### Crystals that contain strontium: computed volume per atom and electronic permittivity

The volume per atom and electronic permittivity given below were computed for 14 crystals that contain strontium at the PBEsol level, with VASP used for all runs.

```
crystal,structure,volume per atom (Å³),electronic relative permittivity
BaSr2Cl6,P-6,25.642,3.418
Sr2HfSnO6,C2/m,13.355,4.266
SrZrO3,cubic perovskite,14.126,4.638
CsSrF3,R-3c,21.091,2.296
KSrCO3F,P-6m2,15.935,2.373
CsSrH3,cubic perovskite,22.148,3.449
SrCaZr2O6,P4/mmm,13.956,4.659
Sr2HfPbO6,Fm-3m,14.365,4.726
SrCa2Sb2,P-3m1,35.203,8.345
SrCaZrTiO6,F-43m,12.722,5.353
Sr2TaAlO6,I4/m,11.764,4.404
Sr2ScTaO6,P4/mmm,13.213,4.872
Sr2NCl,R-3m,22.452,4.831
Ba3SrTe4,Pm-3m,40.556,6.276
```

Of all entries, Ba3SrTe4 has the largest volume per atom, at 40.556 Å³, while Sr2TaAlO6 has the smallest volume per atom, at 11.764 Å³. No consistent tendency linking volume per atom to electronic permittivity can be made out from these data. Averaged over the 8 crystals that contain oxygen, the volume per atom comes to 13.679 Å³, while the other crystals give a mean of 27.849 Å³. It cannot be concluded from such calculations that every one of these crystals can be synthesised. Some are known only as hypothetical structures.